## Crystals with the rock-salt structure: heat capacity at 300 K and lattice parameter a

The table lists the heat capacity at 300 K and lattice parameter a of 11 crystals with the rock-salt structure, calculated with PBE in VASP 6.6.1.

```
crystal  isobaric heat capacity at 300 K (J/(K·mol of atoms))  a (Å)
BaSe                                                    25.03   6.68
PbSe                                                    26.28   6.22
SnAs                                                    25.62   5.81
CaS                                                     23.57   5.72
BaO                                                     24.36   5.61
ScSe                                                    24.96   5.48
LiCl                                                    25.48   5.14
CaO                                                     21.71   4.84
NaF                                                     23.83   4.70
HfC                                                     19.24   4.65
HfN                                                     20.45   4.53
```

The lattice parameter a ranges from 4.53 Å for HfN to 6.68 Å for BaSe. A higher heat capacity at 300 K tends to go with a larger lattice parameter a. Not all crystals follow this. LiCl has a higher heat capacity at 300 K than CaS (25.48 J/(K·mol of atoms) against 23.57 J/(K·mol of atoms)) but a smaller lattice parameter a (5.14 Å against 5.72 Å).